### Defect formation energy, gap between filled and empty levels and maximum atomic spin moment for a set of nitrogen vacancies

All values in the table below are results of calculations with PBEsol in Quantum ESPRESSO. They give the defect formation energy, gap between filled and empty levels and maximum atomic spin moment of 9 nitrogen vacancies.

```
crystal     crystal structure                                              defect  defect formation energy (eV)  gap between filled and empty levels (eV)  max. spin moment of an atom (μB)
Al5In3N8                 P3m1           N vacancy (site 2 of 8), cell of 47 atoms                           0.9                                      0.00                               0.1
ZnCdC4S4N4                I-4                         N vacancy, cell of 27 atoms                           3.0                                      0.67                               0.3
Al2GaB3N6                  Cm  N vacancy (next to 2 Al and 2 B), cell of 35 atoms                           4.1                                      0.25                               0.1
YAl4GaN6                   Cm           N vacancy (site 1 of 6), cell of 35 atoms                           3.0                                      0.24                               0.1
ScN               zinc blende                         N vacancy, cell of 31 atoms                           4.2                                      0.00                               0.0
Al3NO3                   R-3m                         N vacancy, cell of 55 atoms                           6.0                                      0.21                               0.1
Si2GeN4                    Cc           N vacancy (site 1 of 4), cell of 27 atoms                           4.2                                      0.05                               0.1
LiNO3                    R-3c                         N vacancy, cell of 39 atoms                           3.1                                      1.08                               0.3
ZnSiN2                   R-3m                         N vacancy, cell of 27 atoms                           3.8                                      0.00                               0.0
```

The gap between filled and empty levels and the maximum atomic spin moment tend to rise together across the table. The defect energies are for neutral defects, with atoms exchanged with the pure elements.